Table of elastic constant C12, lattice parameter a and shear modulus for crystals with the rock-salt structure

Here are 7 crystals with the rock-salt structure. For each I give the elastic constant C12, lattice parameter a and shear modulus as I calculated them at the MACE-MPA-0+D3(BJ) level with MACE 0.3.16.

| crystal | C12 (GPa) | a (Å) | shear modulus (GPa) |
|---|---|---|---|
| BaS | 18.72 | 6.3990 | 26.63 |
| CsF | 13.98 | 6.0271 | 10.86 |
| SrS | 17.75 | 5.9881 | 35.47 |
| BaO | 39.20 | 5.5432 | 36.16 |
| SrO | 43.66 | 5.1531 | 60.97 |
| MgS | 46.95 | 5.1419 | 60.70 |
| CaO | 57.16 | 4.7852 | 79.33 |

CaO comes out on top in elastic constant C12 at 57.16 GPa, while CsF sits at the bottom with 13.98 GPa. Where the elastic constant C12 is higher, the shear modulus is mostly higher as well. BaS and SrS don't fit the trend. Although BaS has the higher elastic constant C12 (18.72 GPa versus 17.75 GPa), its shear modulus is lower: 26.63 GPa against 35.47 GPa. For the 3 crystals that contain oxygen I get a mean elastic constant C12 of 46.67 GPa, against 24.35 GPa for all the others.